# Computed values of distance to the site's neighbours, maximum gap near the Fermi level and change in volume per atom for point defects in crystals that contain gallium

For 10 point defects in crystals that contain gallium, the distance to the site's neighbours, maximum gap near the Fermi level and change in volume per atom given below were calculated with LDA, using GPAW 26.7.0.

| crystal | crystal structure | defect | mean distance to neighbours (Å) | max. gap near the Fermi level (eV) | change in volume (%) |
|---|---|---|---|---|---|
| Ga3AlN4 | P-43m | B-doped, cell of 32 atoms | 1.630 | 2.50 | −3.2 |
| GaAlAs2 | P3m1 | Be-doped, cell of 48 atoms | 2.267 | 0.89 | −1.2 |
| Al2Ga2As3P | Pm | 8.33% Si | 2.389 | 0.67 | −0.1 |
| Ga5BP6 | P3m1 | S-doped, cell of 36 atoms | 2.392 | 0.51 | 0.1 |
| AgGaS2 | I-42d | Mg-doped, cell of 32 atoms | 2.447 | 0.83 | 1.3 |
| Ga4As3P | P-43m | S-doped, cell of 32 atoms | 2.455 | 0.56 | 1.0 |
| GaAlP2 | P3m1 | Cd-doped, cell of 36 atoms | 2.474 | 1.11 | 0.8 |
| Al4GaP5 | I-4 | Se-doped, cell of 30 atoms | 2.498 | 1.47 | 0.3 |
| AlGa5As5P | P3m1 | 20% Te | 2.672 | 0.28 | 5.6 |
| GaIn3P4 | P-43m | 12.5% Te | 2.774 | 0.46 | 5.3 |

Crystals with a larger change in volume per atom generally have a smaller maximum gap near the Fermi level. Contrary to this tendency, the maximum gap near the Fermi level of Mg-doped AgGaS2 (0.83 eV) is larger than that of S-doped Ga5BP6 (0.51 eV), even though the change in volume per atom of Mg-doped AgGaS2 (1.3 %) is larger than that of S-doped Ga5BP6 (0.1 %). Another exception concerns Cd-doped GaAlP2 and Al2Ga2As3P with 8.33% Si. The change in volume per atom of Cd-doped GaAlP2, 0.8 %, is larger than that of Al2Ga2As3P with 8.33% Si, −0.1 %, yet the maximum gap near the Fermi level of Cd-doped GaAlP2, 1.11 eV, is larger than that of Al2Ga2As3P with 8.33% Si, 0.67 eV. The 7 crystals that contain phosphorus have a mean maximum gap near the Fermi level of 0.72 eV, the others a mean of 1.41 eV.